Here are 8 point defects in crystals that contain oxygen with their substitution energy and maximum gap near the Fermi level. None of these numbers were measured. They come from vdW-DF3-opt1 calculations run in Quantum ESPRESSO.

| crystal | crystal structure | defect | substitution energy (eV) | max. gap near the Fermi level (eV) |
|---|---|---|---|---|
| BaMoO4 | I4_1/a | W-doped, cell of 24 atoms | −0.68 | 4.05 |
| HfO2 | P4_2/nmc | Te-doped, cell of 48 atoms | 8.78 | 3.56 |
| GeO2 | P4_12_12 | Nb-doped, cell of 24 atoms | −1.66 | 3.23 |
| SrTiO3 | I4/mcm | Mg-doped, cell of 40 atoms | 2.92 | 2.16 |
| TiO2 | P4_2/mnm | Y-doped, cell of 24 atoms | 1.54 | 2.05 |
| ZnGa2O4 | spinel | Bi-doped, cell of 28 atoms | 3.75 | 1.51 |
| InGaZnO4 | R3m | Ir-doped, cell of 49 atoms | 2.91 | 1.18 |
| Bi2SeO2 | I4/mmm | In-doped, cell of 25 atoms | −0.01 | 0.70 |

Does the substitution energy follow the maximum gap near the Fermi level here? Not in any clear way.